# Point defects in crystals that contain antimony and their distance to the site's neighbours and change in volume per atom

The table lists the distance to the site's neighbours and change in volume per atom of 16 point defects in crystals that contain antimony. We calculate all values with PBE in CP2K 2026.2.

| crystal | crystal structure | defect | mean distance to neighbours (Å) | change in volume (%) |
|---|---|---|---|---|
| Al3In2Sb5 | R3m | 25% Si | 2.678 | −1.87 |
| Al4Sb3As | Amm2 | Pb-doped, cell of 32 atoms | 2.914 | 2.11 |
| AuSb2 | Pa-3 | Pt-doped, cell of 24 atoms | 2.753 | −1.18 |
| GaSb | zinc blende | Sn-doped, cell of 32 atoms | 2.660 | −0.03 |
| AlGa3Sb3As | P3m1 | 16.7% Se | 2.586 | −1.82 |
| SbAs2Te3 | P3m1 | I-doped, cell of 36 atoms | 3.259 | 0.92 |
| LuNiSb | half-Heusler | Cu-doped, cell of 24 atoms | 2.771 | 0.63 |
| In2SbP | R3m | 25% Si | 2.614 | 0.20 |
| GaAlSb2 | R3m | Sn-doped, cell of 28 atoms | 2.872 | 2.76 |
| PtSb2 | Pa-3 | 12.5% Bi | 2.834 | 1.58 |
| AlInSbP | R3m | 14.3% Ge | 2.566 | −2.10 |
| GaInSbAs | P3m1 | 25% Sn | 2.800 | 1.54 |
| In4Sb3P | P-43m | 12.5% Zn | 2.648 | −3.37 |
| Li3Sb | Fm-3m | 8.33% Pb | 2.954 | 9.45 |
| Al3Ga3Sb4As2 | Cm | 25% Sn | 2.672 | 0.21 |
| KHgSb | P-6m2 | Ag-doped, cell of 24 atoms | 2.746 | −1.11 |

Crystals with a larger change in volume per atom tend to have a larger distance to the site's neighbours as well. Compared with Al3In2Sb5 with 25% Si, In2SbP with 25% Si goes against the trend. It has a larger change in volume per atom, 0.20 % instead of −1.87 %, and still its distance to the site's neighbours of 2.614 Å is smaller than the 2.678 Å of Al3In2Sb5 with 25% Si.